Crystals of space group Imm2 and their calculated band gaps

Calculations with GPAW 26.7.0 at the PBE level supply the band gaps of the 11 crystals of space group Imm2 assembled in the table. The crystal structures used here had previously been relaxed with r2SCAN. The mean atomic mass requires no calculation, since it is fixed by the formula of each crystal.

| crystal | band gap (eV) | mean atomic mass (u) |
|---|---|---|
| NaNO2 | 2.398 | 17.2 |
| YScAlN3 | 0.569 | 33.8 |
| Al2GaP3 | 1.607 | 36.1 |
| Si2Ge | 0.624 | 42.9 |
| Al2GaAs3 | 1.462 | 58.1 |
| Al2GaSb3 | 0.811 | 81.5 |
| Ga3Sb2As | 0.000 | 87.9 |
| In3SbP2 | 0.000 | 88.0 |
| In2BSb3 | 0.000 | 101.0 |
| Al2GaBi3 | 0.000 | 125.1 |
| Hg5Te4Se | 0.000 | 159.2 |

- On the whole, the mean atomic mass and the band gap move in opposite directions: where the mean atomic mass is higher, the band gap is usually smaller.
- One pair that goes against it is Al2GaAs3 and YScAlN3. Although Al2GaAs3 has the higher mean atomic mass, 58.1 u compared with 33.8 u, its band gap of 1.462 eV is larger than the 0.569 eV of YScAlN3.
- In the sequence Al2GaP3 1.607 eV, Al2GaAs3 1.462 eV, Al2GaSb3 0.811 eV, Al2GaBi3 0.000 eV, which differs only in one element taken from successive rows of a group, the band gap decreases monotonically.